The table below lists the band gap and mean nearest-neighbour distance of 7 crystals that contain aluminium, which I calculated with PBE+D3(BJ) in VASP. The mean atomic mass in the table is not a calculated result. It follows from the formula.

| crystal | structure | band gap (eV) | mean nearest-neighbour distance (Å) | mean atomic mass (u) |
|---|---|---|---|---|
| AlGaAu | half-Heusler | 0.00 | 2.6104 | 97.9 |
| LaAlGe | I4_1md | 0.00 | 2.7290 | 79.5 |
| Al2GaInTeSe3 | Cm | 1.00 | 2.4970 | 75.4 |
| AlIn3N4 | Pmm2 | 0.00 | 1.9603 | 53.4 |
| Al5AgS8 | F-43m | 1.42 | 2.3352 | 35.7 |
| Al4B4As3PN4 | P-6m2 | 0.00 | 1.8503 | 28.9 |
| AlB7P8 | Pmm2 | 0.00 | 1.8691 | 21.9 |

As a rule in this table, a higher mean atomic mass goes together with a larger mean nearest-neighbour distance. An exception is AlGaAu: its mean atomic mass is higher than that of LaAlGe (97.9 u against 79.5 u), yet its mean nearest-neighbour distance is smaller (2.6104 Å against 2.7290 Å). The mean nearest-neighbour distance ranges from 1.8503 Å for Al4B4As3PN4 to 2.7290 Å for LaAlGe.